Table: band gap, ionisation energy and electron affinity of films with (10-10) faces that contain nitrogen

For 7 films with (10-10) faces that contain nitrogen, the band gap, ionisation energy and electron affinity were calculated with PBE0@PBE in GPAW 26.7.0. The results are given below. The calculations use geometries relaxed earlier with PBE.

\begin{tabular}{lrrrrr}
\hline
crystal & crystal structure & film & band gap (eV) & ionisation energy (eV) & electron affinity (eV) \\
\hline
GaN(10-10) & wurtzite & 8.4 Å & 3.317 & 6.9 & 3.569 \\
Al4InN5(10-10) & – & 14 Å, In at the surface & 2.429 & 5.9 & 3.509 \\
Al2GaB3P3N3(10-10) & P31m & 4.8 Å & 3.032 & 6.3 & 3.303 \\
AlGa5N6(10-10) & P31m & 9.6 Å & 3.868 & 7.2 & 3.287 \\
Al5GaN6(10-10) & P31m & 9.4 Å & 4.742 & 7.1 & 2.403 \\
AlN(10-10) & wurtzite & 13.5 Å & 4.652 & 7.0 & 2.311 \\
BN(10-10) & wurtzite & 4.4 Å & 6.228 & 6.9 & 0.709 \\
\hline
\end{tabular}

The band gap mostly decreases as the electron affinity increases, with some exceptions. One exception is GaN(10-10) compared with Al4InN5(10-10). Its electron affinity of 3.569 eV exceeds the 3.509 eV of Al4InN5(10-10), while its band gap of 3.317 eV is larger than the 2.429 eV of Al4InN5(10-10).